## Calculated work function and density of states near the Fermi level of films with (001) faces

Below are 17 films with (001) faces. Their work function and density of states near the Fermi level come from r2SCAN calculations run in VASP 6.6.1. These values rest on structures relaxed earlier with PBE.

```
crystal	crystal structure	film	work function (eV)	DOS within 0.2 eV of the Fermi level (states/eV per atom)
VO2(001)	rutile	5.7 Å	5.2	0.392
PdAs2(001)	Pa-3	9.1 Å	5.0	0.426
NbC(001)	rock salt	4.5 Å	3.3	0.335
LiNiO2(001)	I4_1/amd	8.3 Å	4.9	0.450
CoNi2Si6(001)	Immm	17.1 Å	4.8	0.155
FeGe(001)	P2_13	4.7 Å	4.6	0.671
PdSbS(001)	P2_13	6.3 Å	4.9	0.432
AlCo(001)	P2_13	6.9 Å	4.6	1.097
IrW(001)	Pmma	4.9 Å	5.2	0.917
TaAl12(001)	Im-3	11.5 Å	4.2	0.381
PtSn4(001)	Ccce	13.1 Å	4.4	0.450
Ta2NbGe6(001)	C222	20.4 Å	4.4	0.533
Au(001)	–	12 Å, Au at the surface	4.9	0.273
NiSbS(001)	P2_13	6.0 Å	4.7	0.669
LaNiBN(001)	P4/nmm	22.4 Å	2.1	0.496
WSi2(001)	I4/mmm	3.9 Å	4.6	0.967
VPt2(001)	Immm	8.4 Å	5.2	1.246
```

The density of states near the Fermi level is highest for VPt2(001) (1.246 states/eV per atom) and lowest for CoNi2Si6(001) (0.155 states/eV per atom). The work functions do not follow the densities of states near the Fermi level in any clear way in these data.